# Table of band gap, Debye temperature, Young's modulus and Poisson's ratio for crystals that contain tellurium

For 6 crystals that contain tellurium, the band gap, Debye temperature, Young's modulus and Poisson's ratio were calculated with PBEsol in SIESTA and are given below.

```
crystal           band gap (eV)  elastic Debye temperature (K)  Young's modulus (GPa)  Poisson's ratio
Ge2TeSe (P4/mmm)           0.00                         285.09                     91             0.20
Zn4TeS3 (P3m1)             0.29                         280.15                     68             0.33
ScTe (NiAs type)           0.00                         277.48                     89             0.29
Sr3Te2Se (P-6m2)           2.14                         217.05                     56             0.28
Pb2TeS (P4/mmm)            0.00                         201.42                     71             0.26
Cd8TeSe7 (P3m1)            0.58                         170.55                     38             0.38
```

Crystals that contain selenium, 3 in total, average 0.91 eV in band gap. The remaining crystals average 0.10 eV. Crystals with a larger band gap tend to have a lower Young's modulus. The trend does not hold for Sr3Te2Se compared with Cd8TeSe7. With a band gap of 2.14 eV against 0.58 eV, Sr3Te2Se still has the higher Young's modulus, 56 GPa against 38 GPa.